# Calculated distance to the site's neighbours and change in volume per atom for point defects in crystals that contain copper

Using VASP 6.6.1 with PBEsol, we calculated the distance to the site's neighbours and change in volume per atom of 16 point defects in crystals that contain copper. The table summarises these values.

```json
[
  {"crystal": "Li2CuO2", "crystal structure": "Immm", "defect": "Au-doped, cell of 25 atoms", "mean distance to neighbours (Å)": 2.0149, "change in volume (%)": 3.0},
  {"crystal": "Ti2GaCuO6", "crystal structure": "R3", "defect": "Mn-doped, cell of 40 atoms", "mean distance to neighbours (Å)": 2.0375, "change in volume (%)": 0.6},
  {"crystal": "GaInCu2O4", "crystal structure": "P-3m1", "defect": "Pb-doped, cell of 32 atoms", "mean distance to neighbours (Å)": 2.2767, "change in volume (%)": 2.3},
  {"crystal": "CuHg3S4", "crystal structure": "Pmm2", "defect": "8.33% Ga", "mean distance to neighbours (Å)": 2.3128, "change in volume (%)": -1.1},
  {"crystal": "Be2GaCuSe4", "crystal structure": "I-42m", "defect": "Co-doped, cell of 32 atoms", "mean distance to neighbours (Å)": 2.3306, "change in volume (%)": -0.2},
  {"crystal": "Na2TiCuS4", "crystal structure": "P-6m2", "defect": "Ta-doped, cell of 32 atoms", "mean distance to neighbours (Å)": 2.3348, "change in volume (%)": 0.4},
  {"crystal": "CrCuSe2", "crystal structure": "R3m", "defect": "14.3% Co", "mean distance to neighbours (Å)": 2.3675, "change in volume (%)": -0.5},
  {"crystal": "AlCoCu", "crystal structure": "half-Heusler", "defect": "Zn-doped, cell of 24 atoms", "mean distance to neighbours (Å)": 2.3853, "change in volume (%)": 1.8},
  {"crystal": "CuP2", "crystal structure": "P2_1/c", "defect": "Zn-doped, cell of 24 atoms", "mean distance to neighbours (Å)": 2.4218, "change in volume (%)": 1.1},
  {"crystal": "CuBiSeO", "crystal structure": "P4/nmm", "defect": "As-doped, cell of 32 atoms", "mean distance to neighbours (Å)": 2.4298, "change in volume (%)": 0.4},
  {"crystal": "LaCuSO", "crystal structure": "P4/nmm", "defect": "Se-doped, cell of 32 atoms", "mean distance to neighbours (Å)": 2.5034, "change in volume (%)": 1.0},
  {"crystal": "CuRh2S4", "crystal structure": "spinel", "defect": "Sb-doped, cell of 28 atoms", "mean distance to neighbours (Å)": 2.5355, "change in volume (%)": 4.9},
  {"crystal": "CoCu2Ag", "crystal structure": "Pmm2", "defect": "12.5% Li", "mean distance to neighbours (Å)": 2.5778, "change in volume (%)": -1.3},
  {"crystal": "Al2CuRh", "crystal structure": "Pmm2", "defect": "Zn-doped, cell of 24 atoms", "mean distance to neighbours (Å)": 2.6292, "change in volume (%)": 1.1},
  {"crystal": "SrCu2Sb2", "crystal structure": "P4/nmm", "defect": "25% Cd", "mean distance to neighbours (Å)": 2.6453, "change in volume (%)": 0.0},
  {"crystal": "AlNiCu2", "crystal structure": "P2/m", "defect": "6.25% Au, +3.6% biaxial strain in the (010) plane", "mean distance to neighbours (Å)": 2.6472, "change in volume (%)": 0.9}
]
```

We find no clear connection between the distance to the site's neighbours and the change in volume per atom in these crystals. Averaged over the 3 crystals that contain gallium, the distance to the site's neighbours is 2.2149 Å, compared with 2.4466 Å for the remaining crystals. The distance to the site's neighbours ranges from 2.0149 Å for Au-doped Li2CuO2 up to 2.6472 Å for AlNiCu2 with 6.25% Au.